Surface energy and density of states near the Fermi level in a set of films that contain lithium

The 9 films that contain lithium in the table below are compared by their surface energy and density of states near the Fermi level, which were computed with FLEUR at the PBEsol level.

```json
[
  {"crystal": "LiZn(110)", "crystal structure": "CsCl type", "film": "17.2 Å", "surface energy (J/m²)": 0.67, "DOS within 0.2 eV of the Fermi level (states/eV per atom)": 0.344},
  {"crystal": "Li3Au(110)", "crystal structure": "Fm-3m", "film": "13.2 Å", "surface energy (J/m²)": 0.69, "DOS within 0.2 eV of the Fermi level (states/eV per atom)": 0.347},
  {"crystal": "Li2ZnGe(110)", "crystal structure": "F-43m", "film": "10.8 Å", "surface energy (J/m²)": 0.78, "DOS within 0.2 eV of the Fermi level (states/eV per atom)": 0.152},
  {"crystal": "Li3In2(10-11)", "crystal structure": "R-3m", "film": "3.9 Å", "surface energy (J/m²)": 0.79, "DOS within 0.2 eV of the Fermi level (states/eV per atom)": 0.693},
  {"crystal": "LiAg2Sn(110)", "crystal structure": "Heusler", "film": "6.9 Å", "surface energy (J/m²)": 0.82, "DOS within 0.2 eV of the Fermi level (states/eV per atom)": 0.392},
  {"crystal": "LiSc(110)", "crystal structure": "P4/mmm", "film": "12.5 Å", "surface energy (J/m²)": 0.93, "DOS within 0.2 eV of the Fermi level (states/eV per atom)": 1.437},
  {"crystal": "LiInAgPd(110)", "crystal structure": "F-43m", "film": "9.0 Å", "surface energy (J/m²)": 1.09, "DOS within 0.2 eV of the Fermi level (states/eV per atom)": 0.454},
  {"crystal": "LiPd(110)", "crystal structure": "CsCl type", "film": "10.4 Å", "surface energy (J/m²)": 1.18, "DOS within 0.2 eV of the Fermi level (states/eV per atom)": 0.362},
  {"crystal": "LiZr(100)", "crystal structure": "P4/nmm", "film": "9.0 Å", "surface energy (J/m²)": 1.22, "DOS within 0.2 eV of the Fermi level (states/eV per atom)": 0.875}
]
```

Of all the crystals in the table, LiSc(110) has the highest density of states near the Fermi level at 1.437 states/eV per atom, while Li2ZnGe(110) has the lowest density of states near the Fermi level at 0.152 states/eV per atom. In most cases, the crystals with a higher surface energy are also the ones whose density of states near the Fermi level is higher, so the two properties tend to rise together. Not all crystals fit this pattern, as the case of LiPd(110) and Li3In2(10-11) shows: the surface energy of LiPd(110) is higher (1.18 J/m² against 0.79 J/m²), while its density of states near the Fermi level is lower (0.362 states/eV per atom against 0.693 states/eV per atom). Li2ZnGe(110) and Li3In2(10-11) have nearly the same surface energy (0.78 J/m² and 0.79 J/m²), but their density of states near the Fermi level differs clearly, being 0.152 states/eV per atom for Li2ZnGe(110) and 0.693 states/eV per atom for Li3In2(10-11).